### Computed ionisation energy, electron affinity, band gap and surface energy for a set of films that contain cadmium

The table lists the ionisation energy, electron affinity, band gap and surface energy of 16 films that contain cadmium, calculated with PBE in GPAW 26.7.0.

\begin{tabular}{lrrrrrr}
\hline
crystal & crystal structure & film & ionisation energy (eV) & electron affinity (eV) & band gap (eV) & surface energy (J/m²) \\
\hline
Li4CdP2(11-20) & R-3m & 4.4 Å & 3.8 & 2.43 & 1.36 & 0.44 \\
BaCdSbF(100) & P4/nmm & 4.6 Å & 3.7 & 3.02 & 0.68 & 0.43 \\
BaCd2P2(11-20) & P-3m1 & 8.9 Å & 3.9 & 3.15 & 0.72 & 0.56 \\
CdPbTeSe(11-20) & R3m & 4.4 Å & 5.2 & 3.23 & 2.01 & 0.09 \\
CdTe(11-20) & wurtzite & 4.7 Å & 5.6 & 3.38 & 2.20 & 0.15 \\
Cd2AsBr(11-20) & P3m1 & 4.5 Å & 5.5 & 3.70 & 1.82 & 0.09 \\
Zn2CdSe2S(010) & Cm & 8.1 Å & 5.8 & 4.04 & 1.77 & 0.29 \\
ZnCdSe2(11-20) & R3m & 6.3 Å & 5.7 & 4.06 & 1.63 & 0.29 \\
Cd2SnF6(100) & I4/mmm & 4.0 Å & 6.0 & 4.19 & 1.79 & 0.24 \\
Cd3Se2S(110) & Cmc2\_1 & 8.5 Å & 5.9 & 4.33 & 1.60 & 0.26 \\
Cd4SeS3(010) & Cm & 10.6 Å & 6.0 & 4.36 & 1.60 & 0.29 \\
MgCdSe2(10-10) & P6\_3mc & 7.5 Å & 5.8 & 4.39 & 1.42 & 0.39 \\
Zn2CdSe3(010) & Imm2 & 18.7 Å & 5.7 & 4.50 & 1.19 & 0.31 \\
CdS(10-10) & wurtzite & 14.5 Å & 6.0 & 4.62 & 1.33 & 0.33 \\
CdF2(110) & fluorite & 3.9 Å & 7.8 & 4.68 & 3.15 & 0.40 \\
Cd3Br4F2(100) & I4/mmm & 16.2 Å & 7.1 & 5.37 & 1.78 & 0.08 \\
\hline
\end{tabular}

The band gap and the surface energy broadly move in opposite directions across the table. The trend does not hold for CdF2(110) against Cd3Se2S(110). Although CdF2(110) has a larger band gap, 3.15 eV compared with 1.60 eV, its surface energy of 0.40 J/m² is higher than the 0.26 J/m² of Cd3Se2S(110). With almost equal band gaps, 1.77 eV for Zn2CdSe2S(010) and 1.78 eV for Cd3Br4F2(100), the two crystals still differ markedly in surface energy: 0.29 J/m² against 0.08 J/m².